The numbers below are calculated, not measured. They give band gap, ionisation energy and electron affinity for 8 films that contain titanium, from HSE06 runs in VASP. Before these runs, the structures were relaxed with a different method, r2SCAN.

| crystal | crystal structure | film | band gap (eV) | ionisation energy (eV) | electron affinity (eV) |
|---|---|---|---|---|---|
| Sr2ZrTiO6(100) | I4/m | 8.4 Å | 4.490 | 7.0 | 2.518 |
| ThTi2O6(010) | C2/m | 7.6 Å | 4.754 | 7.4 | 2.664 |
| ZrTiO4(001) | C2/m | 21.7 Å | 4.129 | 7.3 | 3.127 |
| HfTiO4(010) | P2_12_12 | 5.1 Å | 4.537 | 7.7 | 3.213 |
| TiGeO4(100) | I-4m2 | 3.7 Å | 5.179 | 9.3 | 4.082 |
| TiO2(100) | rutile | 4.6 Å | 4.839 | 9.0 | 4.192 |
| TiSnS4(110) | Imma | 7.5 Å | 1.440 | 6.7 | 5.245 |
| HfTiS4(010) | Cmmm | 8.4 Å | 1.327 | 6.8 | 5.484 |

Band gap and ionisation energy tend to go together. Where the band gap is larger, the ionisation energy is usually higher too. It doesn't hold for every pair. Sr2ZrTiO6(100) has a band gap of 4.490 eV and ZrTiO4(001) one of 4.129 eV. Still, the ionisation energy of Sr2ZrTiO6(100) (7.0 eV) is lower than that of ZrTiO4(001) (7.3 eV).